Listed below are 9 point defects in crystals that contain oxygen with their gap between filled and empty levels, distance to the site's neighbours, maximum atomic spin moment and change in volume per atom. All values were computed with BEEF-vdW using VASP.

\begin{tabular}{lrrrrrr}
\hline
crystal & crystal structure & defect & gap between filled and empty levels (eV) & mean distance to neighbours (Å) & max. spin moment of an atom (μB) & change in volume (\%) \\
\hline
TiO2 & I4\_1/amd & Y-doped, cell of 54 atoms & 0.1 & 2.194 & 0.16 & 2.5 \\
HfO2 & Pca2\_1 & 6.25\% Y & 0.0 & 2.295 & 0.07 & 1.4 \\
LaGaO3 & R-3c & Pb-doped, cell of 40 atoms & 0.1 & 2.276 & 0.26 & 4.7 \\
Y2Si2O7 & C2/m & Hf-doped, cell of 33 atoms & 0.2 & 2.190 & 0.54 & -1.6 \\
ZnSiO3 & R-3 & In-doped, cell of 40 atoms & 0.0 & 2.133 & 0.09 & 4.0 \\
MgAl2O4 & Cmcm & P-doped, cell of 70 atoms & 1.2 & 2.266 & 0.36 & 3.0 \\
LiTaO3 & R3c & 25\% Ga & 0.1 & 2.007 & 0.52 & -0.3 \\
SiO2 & P3\_221 & Cd-doped, cell of 54 atoms & 0.1 & 2.106 & 0.33 & 3.0 \\
MgO & rock salt & Pt-doped, cell of 54 atoms & 1.1 & 2.273 & 1.28 & 1.6 \\
\hline
\end{tabular}

The table shows a broad positive relation between maximum atomic spin moment and gap between filled and empty levels: a larger maximum atomic spin moment usually accompanies a larger gap between filled and empty levels. Counter to this, Hf-doped Y2Si2O7 combines a larger maximum atomic spin moment than P-doped MgAl2O4 (0.54 μB against 0.36 μB) with a smaller gap between filled and empty levels (0.2 eV against 1.2 eV). The maximum atomic spin moment ranges from 0.07 μB for HfO2 with 6.25% Y to 1.28 μB for Pt-doped MgO.